This table holds calculated density of states near the Fermi level, degree of spin polarisation near the Fermi level and Drude plasma energy of 10 crystals of two elements. Method: PBE, program: VASP.

```
crystal,DOS within 0.2 eV of the Fermi level (states/eV per atom),degree of spin polarisation (%),Drude plasma energy (eV)
CoMo (R-3m),1.24,8,7.325
CoRh (P4/mmm),1.27,29,7.234
MnPt (P4/mmm),0.39,17,5.848
CoRu (P3m1),1.12,8,5.840
Co3Ir (P-6m2),1.18,18,5.642
FeNi3 (P-6m2),1.20,70,5.592
CrB2 (P6/mmm),0.73,41,5.552
VPt3 (I4/mmm),0.93,33,4.477
MnGa (CsCl type),0.88,63,4.393
VSe (NiAs type),0.74,52,3.267
```

Of all crystals here, CoMo has the highest Drude plasma energy and VSe the lowest. The Drude plasma energy and the degree of spin polarisation near the Fermi level tend to move in opposite directions: a higher Drude plasma energy mostly comes with a lower degree of spin polarisation near the Fermi level. The trend fails for CoRh against CoRu. Drude plasma energy: 7.234 eV and 5.840 eV. Degree of spin polarisation near the Fermi level: 29 % and 8 %. So CoRh has the higher Drude plasma energy, yet its degree of spin polarisation near the Fermi level is higher. A similar Drude plasma energy need not mean a similar degree of spin polarisation near the Fermi level. VPt3 has 4.477 eV and 33 %, MnGa has 4.393 eV and 63 %. 4 crystals here contain cobalt. Their Drude plasma energy averages 6.510 eV, against 4.855 eV for the others.